## Calculated band gaps for crystals of space group P4/mmm

This table gives the band gaps of 15 crystals of space group P4/mmm. The values are results of calculations with PBE0 in VASP 6.6.1. A prior relaxation with r2SCAN provided the crystal structures. The mean atomic mass in the table was not computed. It is fixed by the chemical formula.

| crystal | mean atomic mass (u) | band gap (eV) |
|---|---|---|
| RbKNb2O6 | 40.6 | 3.4 |
| Ca2ScNbO6 | 31.4 | 3.2 |
| BaSn2PbO6 | 67.8 | 3.5 |
| TiCoF6 | 27.6 | 0.0 |
| Cs2SrV4O12 | 39.4 | 4.9 |
| Ti3SnPb2O9 | 54.7 | 3.0 |
| Sr2ScTaO6 | 49.7 | 3.4 |
| Hf3SnPb2O9 | 80.8 | 3.8 |
| CaMnO2 | 31.8 | 2.8 |
| SrTi2PbO6 | 48.7 | 4.0 |
| Zr3SnPb2O9 | 63.4 | 3.8 |
| Ba2SrTi3O9 | 43.3 | 3.9 |
| Cs2BaV4O12 | 42.0 | 5.0 |
| BaSrTi2O6 | 41.7 | 3.9 |
| TiSnPb2O6 | 67.7 | 3.8 |

Among these crystals, the band gap of Cs2BaV4O12 is largest, namely 5.0 eV. That of TiCoF6 is smallest, namely 0.0 eV. Here the mean atomic mass does not follow the band gap in any clear way.